## Ionisation energy, surface energy, band gap and electron affinity of films that contain phosphorus

Each row is one of 6 films that contain phosphorus, with its calculated ionisation energy, surface energy, band gap and electron affinity. The method was PBE, and the program was GPAW.

| crystal | crystal structure | film | ionisation energy (eV) | surface energy (J/m²) | band gap (eV) | electron affinity (eV) |
|---|---|---|---|---|---|---|
| Li3PSe2S2(100) | P-42_1m | 6.2 Å | 5.90 | 0.186 | 2.45 | 3.45 |
| In2SbP(11-20) | R3m | 4.4 Å | 5.09 | 0.310 | 1.46 | 3.63 |
| Ga3As2P(11-20) | P3m1 | 3.9 Å | 5.37 | 0.468 | 1.75 | 3.62 |
| Al3SbAsP(11-20) | P3m1 | 8.2 Å | 5.15 | 0.583 | 0.94 | 4.21 |
| Ga2AsP(11-20) | R3m | 7.8 Å | 5.18 | 0.620 | 1.22 | 3.97 |
| InP(110) | zinc blende | 6.3 Å | 5.23 | 0.636 | 0.72 | 4.51 |

Crystals with a larger band gap tend to have a lower surface energy. Ga3As2P(11-20) breaks the tendency. With 1.75 eV, its band gap is larger than the 1.46 eV of In2SbP(11-20). Its surface energy of 0.468 J/m² is higher than the 0.310 J/m² of In2SbP(11-20). Of the crystals, 3 contain arsenic. Their mean surface energy is 0.557 J/m², against 0.377 J/m² for the others. The surface energy ranges from 0.186 J/m² for Li3PSe2S2(100) to 0.636 J/m² for InP(110).